# Density of states near the Fermi level and change in volume per atom for a set of point defects in crystals that contain thorium

Calculations with r2SCAN in the unnamed plane-wave code were carried out for 15 point defects in crystals that contain thorium, and the resulting density of states near the Fermi level and change in volume per atom are tabulated below.

```
crystal   crystal structure                                                                defect  DOS within 0.4 eV of the Fermi level (states/eV per atom)  change in volume (%)
Th2Zn                I4/mcm                                                                25% Cd                                                       1.04                 2.655
ThCu2                P6/mmm                                                              16.7% Co                                                       0.71                −0.860
ThGaRh                P-62m                                                              11.1% Zr                                                       0.62                −1.732
ThNi2Ge2             I4/mmm  Sb-doped, +0.75% biaxial strain in the (001) plane, cell of 25 atoms                                                       0.55                 1.411
Th3In5                 Cmcm                                            Pb-doped, cell of 32 atoms                                                       0.49                 0.276
ThPd2Si2             I4/mmm                                            Pt-doped, cell of 25 atoms                                                       0.45                 0.032
ThN               rock salt                                            Br-doped, cell of 32 atoms                                                       0.42                 2.853
ThGe2                  Cmmm                                                                25% Ba                                                       0.42                 6.327
ThAl2Au2             P4/nmm                                                                10% La                                                       0.42                 0.326
ThIr3B2              P6/mmm                                            Fe-doped, cell of 36 atoms                                                       0.39                −0.885
ThSbTe               P4/nmm                                            La-doped, cell of 24 atoms                                                       0.38                 0.459
Th3B2C3                P2/m                                            Ga-doped, cell of 32 atoms                                                       0.35                 1.370
ThTiB4                 Cmmm                                            Hf-doped, cell of 24 atoms                                                       0.27                −3.904
ThBaTe4                C2/m                                             S-doped, cell of 36 atoms                                                       0.11                −0.927
ThAl4C4                I4/m                                            Ge-doped, cell of 27 atoms                                                       0.07                 0.144
```

The largest change in volume per atom in the table is found for ThGe2 with 25% Ba, at 6.327 %, and the smallest change in volume per atom for Hf-doped ThTiB4, at −3.904 %. If the crystals are sorted by density of states near the Fermi level, the values of change in volume per atom show no recognisable trend. A mean change in volume per atom of −1.140 % is obtained for the 3 crystals that contain boron, and one of 0.914 % for the rest.